### Formation energy and volume per atom of crystals of space group Imm2 that contain nitrogen

Table 1 lists the formation energy and volume per atom of 14 crystals of space group Imm2 that contain nitrogen, calculated at the PET-OMat-S level with UPET.

<table>
<tr><th>crystal</th><th>formation energy (eV/atom)</th><th>volume per atom (Å³)</th></tr>
<tr><td>AlIn2SbN2</td><td>-0.02</td><td>19.6</td></tr>
<tr><td>GaIn2AsN2</td><td>0.01</td><td>18.3</td></tr>
<tr><td>Al3As2N</td><td>-0.60</td><td>18.2</td></tr>
<tr><td>BaSi6N8</td><td>-1.18</td><td>12.3</td></tr>
<tr><td>Y2Sc4AlN7</td><td>-1.69</td><td>12.1</td></tr>
<tr><td>CaSi6N8</td><td>-1.14</td><td>12.0</td></tr>
<tr><td>YScAlN3</td><td>-1.47</td><td>11.7</td></tr>
<tr><td>Ta3N5</td><td>-0.96</td><td>11.7</td></tr>
<tr><td>ZrHfNbN3</td><td>-1.55</td><td>11.6</td></tr>
<tr><td>HfTiWN3</td><td>-1.19</td><td>10.6</td></tr>
<tr><td>TaMoN2</td><td>-0.84</td><td>10.6</td></tr>
<tr><td>TiNbWN3</td><td>-0.89</td><td>10.3</td></tr>
<tr><td>P3N5</td><td>-0.27</td><td>9.7</td></tr>
<tr><td>CrWN2</td><td>-0.45</td><td>9.4</td></tr>
</table>

Of all entries, AlIn2SbN2 has the largest volume per atom (19.6 Å³) and CrWN2 the smallest (9.4 Å³). No clear relation between formation energy and volume per atom is apparent in this table.